# Data on films that contain nitrogen: mean nearest-neighbour distance, density of states near the Fermi level and surface energy

The table below lists the mean nearest-neighbour distance, density of states near the Fermi level and surface energy of 9 films that contain nitrogen, calculated with PBEsol in Quantum ESPRESSO 7.5.

| crystal | crystal structure | film | mean nearest-neighbour distance (Å) | DOS within 0.2 eV of the Fermi level (states/eV per atom) | surface energy (J/m²) |
|---|---|---|---|---|---|
| WN(10-10) | NiAs type | 4.9 Å | 2.10 | 0.41 | 1.41 |
| TiNb2CN2(010) | Imm2 | 8.7 Å | 2.11 | 0.46 | 1.69 |
| HfNb2CN2(001) | Immm | 18.8 Å | 2.17 | 0.42 | 2.32 |
| Ti2CrN3(10-10) | P-3m1 | 10.3 Å | 1.96 | 0.43 | 2.78 |
| NbN(11-20) | NiAs type | 8.9 Å | 2.11 | 0.41 | 2.91 |
| ZrNbCN(11-20) | P3m1 | 6.2 Å | 2.10 | 0.53 | 3.18 |
| Nb2CN(11-20) | P-3m1 | 10.5 Å | 2.13 | 0.56 | 3.33 |
| Nb3CN2(010) | Amm2 | 18.3 Å | 2.07 | 0.44 | 3.40 |
| Ti2CN(10-10) | R-3m | 4.3 Å | 1.96 | 0.56 | 3.64 |

- Crystals with a higher density of states near the Fermi level mostly have a higher surface energy as well.
- Compared with NbN(11-20), TiNb2CN2(010) has the higher density of states near the Fermi level (0.46 states/eV per atom against 0.41 states/eV per atom), but its surface energy, 1.69 J/m², is lower than the 2.91 J/m² of NbN(11-20).
- An exception of the same kind is ZrNbCN(11-20) compared with Nb3CN2(010). Here ZrNbCN(11-20) has the higher density of states near the Fermi level (0.53 states/eV per atom against 0.44 states/eV per atom for Nb3CN2(010)), and its surface energy is nevertheless lower (3.18 J/m² against 3.40 J/m²).
- For surface energy, the extremes are Ti2CN(10-10) with 3.64 J/m² and WN(10-10) with 1.41 J/m².